**Crystals of four elements: calculated elastic constant C12 and minimum optical phonon frequency**

We computed the elastic constant C12 and minimum optical phonon frequency of 10 crystals of four elements with PBEsol in VASP. The values are listed below.

| crystal | structure | C12 (GPa) | min. optical phonon at Γ (cm⁻¹) |
|---|---|---|---|
| Al2Ga3InN6 | P-4m2 | 56.94 | 93 |
| ZnCdSn2O6 | R3 | 143.70 | 109 |
| CdHg3TeS3 | P3m1 | 46.36 | 15 |
| Zr3Al3Cu2Pt | P-62m | 83.36 | 119 |
| BeCd2Te2S | I-4m2 | 27.30 | 45 |
| Hf2NbC2N | P3m1 | 142.32 | 111 |
| MgZn2Cd3S6 | P3m1 | 51.63 | 28 |
| ZrNb3Al2C2 | P3m1 | 91.84 | 80 |
| Y2ScInN4 | R-3m | 106.41 | 93 |
| BeCd2Te2Se | I-4m2 | 26.16 | 41 |

In most cases, a higher elastic constant C12 goes together with a higher minimum optical phonon frequency. A comparison of ZnCdSn2O6 with Zr3Al3Cu2Pt runs against this tendency: ZnCdSn2O6 has a higher elastic constant C12 (143.70 GPa against 83.36 GPa), and yet its minimum optical phonon frequency, 109 cm⁻¹, is lower than the 119 cm⁻¹ of Zr3Al3Cu2Pt.

CdHg3TeS3 and BeCd2Te2Se are likewise an exception, since CdHg3TeS3 has the higher elastic constant C12, 46.36 GPa compared with 26.16 GPa, but a minimum optical phonon frequency that is lower: 15 cm⁻¹ compared with 41 cm⁻¹. For the 3 crystals that contain tellurium, the mean elastic constant C12 comes to 33.27 GPa. The other crystals give a mean of 96.60 GPa. The elastic constant C12 is highest for ZnCdSn2O6 (143.70 GPa) and lowest for BeCd2Te2Se (26.16 GPa).